The table below lists the effective hole mass and mean nearest-neighbour distance of 9 crystals of space group R3m, as calculated with PBEsol in GPAW.

```
crystal      hole mass (mₑ)  mean nearest-neighbour distance (Å)
TiSi2N4               0.996                               1.8625
Sc2O3                 0.954                               2.0408
CsBrO3                1.893                               1.9944
MgHgS2                0.279                               2.4752
ZnCdSe2               0.173                               2.4876
VAlC2                 1.325                               1.8921
Al3Ga4InAs8           0.112                               2.4705
B2SbAs                0.223                               2.1133
CuSbS2                0.281                               2.3435
```

The effective hole mass is largest for CsBrO3, at 1.893 mₑ, and smallest for Al3Ga4InAs8, at 0.112 mₑ. In general, a larger effective hole mass goes together with a smaller mean nearest-neighbour distance. Compare CsBrO3 with TiSi2N4. The effective hole mass is larger for CsBrO3 (1.893 mₑ, against 0.996 mₑ), while the mean nearest-neighbour distance of CsBrO3 is larger (1.9944 Å, against 1.8625 Å).